**Computed minimum direct gaps for crystals of space group P-3m1**

The values in the table below are the minimum direct gaps of 14 crystals of space group P-3m1, calculated with HSE06 using VASP 6.6.1. The geometries come from an earlier relaxation with PBEsol, not from these calculations. The mean atomic mass follows from the formula of each crystal and is not one of the calculated results.

```
crystal      mean atomic mass (u)  minimum direct gap (eV)
Cs2ScAgCl6                     63                     4.46
Pb2SeS                        131                     1.74
Sr3SeS2                        68                     3.70
Rb4ZrPtBr12                    88                     2.52
SrCd2P2                        75                     1.66
SrCd2As2                       92                     1.01
Na2CuBr3                       58                     3.24
ZrTi2O6                        31                     3.22
Al2GaN3                        28                     5.54
Cs2ZrF6                        52                     9.28
AlGa2N3                        35                     4.06
CaMg2Bi2                      101                     1.09
Pb3Te2Se                      159                     0.98
BaSr2Hf3O9                     66                     5.48
```

The mean atomic mass and the minimum direct gap broadly run against each other here, so that a higher mean atomic mass usually comes with a smaller minimum direct gap. Not every pair fits, though. BaSr2Hf3O9 has a mean atomic mass of 66 u and ZrTi2O6 one of 31 u, so BaSr2Hf3O9 is the one with the higher mean atomic mass, and still its minimum direct gap of 5.48 eV is larger than the 3.22 eV of ZrTi2O6. The mean minimum direct gap is 5.01 eV for the 3 crystals that contain zirconium and 3.00 eV for all the others.